### Data set of elastic constant C44, minimum optical phonon frequency and lattice parameter a for crystals of space group P4/nmm that contain tellurium

The elastic constant C44, minimum optical phonon frequency and lattice parameter a given here for 8 crystals of space group P4/nmm that contain tellurium were obtained by calculation, using PBEsol as implemented in VASP 6.6.1.

| crystal | C44 (GPa) | min. optical phonon at Γ (cm⁻¹) | a (Å) |
|---|---|---|---|
| SrAgTeF | 27.41 | 55.44 | 4.30 |
| KLiTe | 10.88 | 68.44 | 4.78 |
| ZrSiTe | 66.83 | 84.99 | 3.69 |
| KNaTe | 9.33 | 58.97 | 4.98 |
| LaTeF | 45.72 | 72.48 | 4.25 |
| AgBiTeO | 35.25 | 41.98 | 4.06 |
| HfGeTe | 79.08 | 77.38 | 3.84 |
| HfSiTe | 45.39 | 69.29 | 3.64 |

There is a tendency, with some exceptions, for the elastic constant C44 to be lower in crystals where the lattice parameter a is larger. Compare HfGeTe with HfSiTe. Although HfGeTe has the larger lattice parameter a (3.84 Å, against 3.64 Å for HfSiTe), its elastic constant C44 of 79.08 GPa is higher than the 45.39 GPa of HfSiTe. HfGeTe has the highest elastic constant C44 in this set, 79.08 GPa, while KNaTe has the lowest, 9.33 GPa.